### Films that contain tin compared by surface energy and band gap

Using GPAW at the PBE level, we computed the surface energy and band gap of 6 films that contain tin. The table collects these results.

| crystal | crystal structure | film | surface energy (J/m²) | band gap (eV) |
|---|---|---|---|---|
| SnO2(0001) | P3_221 | 12.8 Å | 0.3 | 1.450 |
| SnPb4Te4Se(100) | Imm2 | 4.6 Å | 0.1 | 0.930 |
| Si3GeSnC3(11-20) | P3m1 | 3.4 Å | 0.6 | 0.748 |
| Si3Ge4Sn2C(010) | Cm | 5.8 Å | 0.7 | 0.000 |
| Ni3Sn(0001) | P6_3/mmc | 6.4 Å | 1.4 | 0.000 |
| Pd3Sn(111) | Cu3Au type | 4.7 Å | 1.1 | 0.000 |

In most cases, the crystal with the higher surface energy has the smaller band gap. Compare SnO2(0001) with SnPb4Te4Se(100). Although SnO2(0001) has the higher surface energy of the two (0.3 J/m² against 0.1 J/m²), its band gap of 1.450 eV is larger than the 0.930 eV of SnPb4Te4Se(100). Of the crystals in the table, Ni3Sn(0001) has the highest surface energy, 1.4 J/m², and SnPb4Te4Se(100) has the lowest, 0.1 J/m².